Computed Fermi velocity and density of states near the Fermi level of crystals that contain carbon

We calculate the Fermi velocity and density of states near the Fermi level of 6 crystals that contain carbon with vdW-DF-cx in VASP and collect the values in the table below. We take the crystal structures from an earlier relaxation with PBE.

```
crystal        mean Fermi velocity (×10⁵ m/s)  DOS within 0.2 eV of the Fermi level (states/eV per atom)
Ti2CN (Imm2)                             2.52                                                       0.68
VGaSnC (P3m1)                            2.57                                                       0.62
VGaSiC (P3m1)                            2.67                                                       0.64
VGaGeC (P3m1)                            2.81                                                       0.64
Nb2CN (Imm2)                             3.35                                                       0.52
Ta2CN (Imm2)                             3.44                                                       0.53
```

Crystals with a higher Fermi velocity mostly have a lower density of states near the Fermi level. VGaGeC and VGaSnC go against this tendency: VGaGeC has the higher Fermi velocity (2.81 ×10⁵ m/s against 2.57 ×10⁵ m/s), yet its density of states near the Fermi level is higher (0.64 states/eV per atom against 0.62 states/eV per atom). The 3 crystals that contain vanadium have a mean density of states near the Fermi level of 0.63 states/eV per atom, the others one of 0.58 states/eV per atom. Nb2CN shows the lowest density of states near the Fermi level, 0.52 states/eV per atom, and Ti2CN the highest, 0.68 states/eV per atom.